**Table of distance to the site's neighbours, change in volume per atom and maximum gap near the Fermi level for cadmium-doped crystals**

The table below gives the distance to the site's neighbours, change in volume per atom and maximum gap near the Fermi level of 13 cadmium-doped crystals, calculated with HSE06 in the unnamed plane-wave code.

```
crystal	crystal structure	defect	mean distance to neighbours (Å)	change in volume (%)	max. gap near the Fermi level (eV)
La3Au3Bi4	I-43d	Cd-doped, cell of 40 atoms	3.12	0.6	0.660
MgHg3Te4	I-42m	Cd-doped, cell of 32 atoms	2.84	0.0	0.826
GaInCuAgSe4	I-4	Cd-doped, cell of 32 atoms	2.66	3.2	0.861
InCuTe2	I-42d	Cd-doped, cell of 32 atoms	2.83	2.9	0.879
Zn3P2	P4_2/nmc	Cd-doped, cell of 40 atoms	2.60	1.3	1.142
GaCuTe2	I-42d	Cd-doped, cell of 40 atoms	2.79	0.7	1.265
Ga3InP4	Amm2	Cd-doped, cell of 32 atoms	2.50	-0.2	1.657
LiNbO3	R3c	Cd-doped, cell of 40 atoms	2.23	3.0	2.182
MgGa2SiN4	I-42m	Cd-doped, cell of 40 atoms	2.17	1.9	3.259
Li2O	antifluorite	Cd-doped, cell of 48 atoms	2.28	6.0	4.012
ZnWO4	P2/c	Cd-doped, cell of 24 atoms	2.25	3.8	4.553
ZnCN2	I-42d	Cd-doped, cell of 48 atoms	2.21	2.0	4.666
TiZnO3	R-3	Cd-doped, cell of 40 atoms	2.26	1.8	4.835
```

Crystals with a larger distance to the site's neighbours tend, on the whole, to have a smaller maximum gap near the Fermi level. For Cd-doped TiZnO3 and Cd-doped MgGa2SiN4 the tendency is reversed. The distance to the site's neighbours is 2.26 Å for Cd-doped TiZnO3 and 2.17 Å for Cd-doped MgGa2SiN4, while the maximum gap near the Fermi level is 4.835 eV and 3.259 eV, so that the maximum gap near the Fermi level of Cd-doped TiZnO3 is larger despite its larger distance to the site's neighbours. In the table, Cd-doped TiZnO3 has the largest maximum gap near the Fermi level and Cd-doped La3Au3Bi4 the smallest maximum gap near the Fermi level, with values of 4.835 eV and 0.660 eV respectively. For Cd-doped LiNbO3 and Cd-doped ZnCN2, the distance to the site's neighbours hardly differs (2.23 Å against 2.21 Å), while the maximum gap near the Fermi level differs clearly (2.182 eV against 4.666 eV).